### Work function and density of states near the Fermi level of films with (110) faces that contain ruthenium

Using CP2K 2026.2 with PBE, the work function and density of states near the Fermi level were calculated for 17 films with (110) faces that contain ruthenium, and the results are collected in the table below. Before these calculations, the crystal structures were relaxed with PBEsol, which is another method.

| crystal | crystal structure | film | work function (eV) | DOS within 0.2 eV of the Fermi level (states/eV per atom) |
|---|---|---|---|---|
| ScRu(110) | CsCl type | 13.4 Å | 4.202 | 0.824 |
| ZrRu(110) | CsCl type | 18.3 Å | 4.273 | 0.523 |
| FeRu2Pb(110) | Heusler | 8.8 Å | 4.363 | 1.169 |
| TiAlNiRu(110) | P4mm | 8.6 Å | 4.619 | 0.484 |
| TiTaRu2(110) | P4/mmm | 6.5 Å | 4.656 | 0.777 |
| TiAlRu2(110) | P4/mmm | 6.4 Å | 4.678 | 0.856 |
| Al3NiRu(110) | I4mm | 8.6 Å | 4.761 | 0.441 |
| TaAlRu2(110) | P4/mmm | 4.4 Å | 4.776 | 0.905 |
| AlRu2Mo(110) | Heusler | 4.3 Å | 4.779 | 0.610 |
| CoRuSi4(110) | C2/m | 7.1 Å | 4.815 | 0.464 |
| RuO2(110) | Pa-3 | 6.8 Å | 4.824 | 0.599 |
| Al2RhRu(110) | P4/mmm | 4.2 Å | 4.847 | 0.988 |
| Al2CoRu(110) | Heusler | 6.2 Å | 4.897 | 1.019 |
| AlGaIrRu(110) | P4mm | 8.5 Å | 4.922 | 0.730 |
| Al2NiRu(110) | – | 10 Å, Al at the surface | 4.945 | 0.556 |
| Al5Ni2IrRu2(110) | P4mm | 4.2 Å | 4.949 | 0.951 |
| Al4Co3Ru(110) | P4/mmm | 10.1 Å | 4.984 | 0.720 |

For this set of crystals, the density of states near the Fermi level does not follow the work function in any obvious way. Among these crystals, the density of states near the Fermi level is highest for FeRu2Pb(110) (1.169 states/eV per atom) and lowest for Al3NiRu(110) (0.441 states/eV per atom). With 4.776 eV and 4.779 eV, TaAlRu2(110) and AlRu2Mo(110) are very close in work function. Their density of states near the Fermi level, however, is 0.905 states/eV per atom for TaAlRu2(110) and 0.610 states/eV per atom for AlRu2Mo(110).